# Work function, mean nearest-neighbour distance, maximum atomic spin moment and density of states near the Fermi level of films with (010) faces that contain cobalt

The entries in the table are the work function, mean nearest-neighbour distance, maximum atomic spin moment and density of states near the Fermi level of 7 films with (010) faces that contain cobalt, computed with PBE in Quantum ESPRESSO 7.5.

| crystal | crystal structure | film | work function (eV) | mean nearest-neighbour distance (Å) | max. spin moment of an atom (μB) | DOS within 0.2 eV of the Fermi level (states/eV per atom) |
|---|---|---|---|---|---|---|
| CoAuSe4(010) | P2_1/c | 12.0 Å | 5.1 | 2.44 | 0.9 | 0.57 |
| FeCoB2(010) | Pmc2_1 | 11.8 Å | 4.6 | 1.93 | 2.3 | 0.71 |
| FeCoB(010) | Ima2 | 7.6 Å | 3.8 | 2.03 | 2.6 | 0.85 |
| Ti2Fe3Co5(010) | – | 10 Å, Ti at the surface | 4.3 | 2.43 | 2.7 | 0.98 |
| Fe3Co5W2(010) | – | 10 Å, W at the surface | 4.8 | 2.45 | 2.7 | 1.20 |
| FeCo(010) | P2_1/m | 12.0 Å | 4.8 | 2.41 | 2.8 | 0.91 |
| Mn2Fe3Co5(010) | – | 10 Å, Mn at the surface | 4.7 | 2.42 | 3.3 | 0.92 |

The density of states near the Fermi level ranges from 0.57 states/eV per atom for CoAuSe4(010) to 1.20 states/eV per atom for Fe3Co5W2(010). There is a general tendency in the table for the density of states near the Fermi level to be higher when the maximum atomic spin moment is larger. The trend does not hold for Mn2Fe3Co5(010) and Fe3Co5W2(010). With 3.3 μB, Mn2Fe3Co5(010) has the larger maximum atomic spin moment (against 2.7 μB for Fe3Co5W2(010)), but its density of states near the Fermi level is lower: 0.92 states/eV per atom against 1.20 states/eV per atom.